Band gaps across crystals that contain aluminium

Below you'll find band gaps for 11 crystals that contain aluminium. These are calculated values. I used GPAW 26.7.0 with HSE06@PBE. I didn't relax the structures with the method used here. They had been relaxed with PBE beforehand. The mean atomic mass follows from the formula alone. The calculations don't give it.

\begin{tabular}{lrrr}
\hline
crystal & structure & band gap (eV) & mean atomic mass (u) \\
\hline
SrHfAl2O6 & Imm2 & 5.936 & 41.6 \\
TaAlO4 & P2/c & 5.443 & 45.3 \\
AlGa2BN4 & Pm & 4.030 & 29.2 \\
Al5SbAsP3 & P1 & 2.019 & 42.5 \\
AlGaIn2P4 & Pc & 1.752 & 56.3 \\
Al2Ga3As5 & Imm2 & 1.407 & 63.8 \\
Al2GaSbAs2 & Cm & 1.351 & 65.9 \\
Ba3AlAs3 & Cmce & 1.276 & 94.8 \\
Al2SbP & Pmn2\_1 & 1.148 & 51.7 \\
Ga3AlAs4 & Amm2 & 1.102 & 67.0 \\
AlGa3Sb2P2 & Pmm2 & 0.788 & 67.7 \\
\hline
\end{tabular}

If you sort by mean atomic mass, the band gap mostly drops as you go. A higher mean atomic mass tends to mean a smaller band gap. Compare Al2Ga3As5 with Al2SbP. Al2Ga3As5 has a higher mean atomic mass (63.8 u against 51.7 u). Its band gap, though, is larger: 1.407 eV against 1.148 eV. The largest band gap in the table belongs to SrHfAl2O6 (5.936 eV). The smallest belongs to AlGa3Sb2P2 (0.788 eV). The calculations say nothing about whether each crystal can be made. Some of them exist only on paper.